Calculated distance to the site's neighbours and gap between filled and empty levels for sulfur-doped crystals that contain tellurium

9 sulfur-doped crystals that contain tellurium with their distance to the site's neighbours and gap between filled and empty levels, calculated with PBEsol in the unnamed plane-wave code.

| crystal | crystal structure | defect | mean distance to neighbours (Å) | gap between filled and empty levels (eV) |
|---|---|---|---|---|
| SnTe | rock salt | S-doped, cell of 32 atoms | 3.028 | 0.00 |
| As2Te3 | – | S-doped, sheet, cell of 30 atoms | 2.799 | 0.00 |
| In3AgP2Te2 | P-4m2 | S-doped, cell of 32 atoms | 2.651 | 0.00 |
| In3CuP2Te2 | P-4m2 | S-doped, cell of 32 atoms | 2.643 | 0.00 |
| MgTe | R3m | S-doped, cell of 24 atoms | 2.510 | 2.16 |
| AlAgTe2 | I-42d | S-doped, cell of 32 atoms | 2.428 | 1.09 |
| InCuTe2 | I-42d | S-doped, cell of 32 atoms | 2.419 | 0.03 |
| Al2CuAgTe4 | I-4 | S-doped, cell of 32 atoms | 2.369 | 1.01 |
| BeTe | zinc blende | S-doped, cell of 54 atoms | 2.187 | 1.81 |

3 crystals contain indium. Their mean gap between filled and empty levels is 0.01 eV, that of the others 1.01 eV. Mostly, a crystal with a larger gap between filled and empty levels has a smaller distance to the site's neighbours. Against the trend, S-doped MgTe has a larger gap between filled and empty levels than S-doped Al2CuAgTe4, 2.16 eV against 1.01 eV, while its distance to the site's neighbours of 2.510 Å is larger than the 2.369 Å of S-doped Al2CuAgTe4.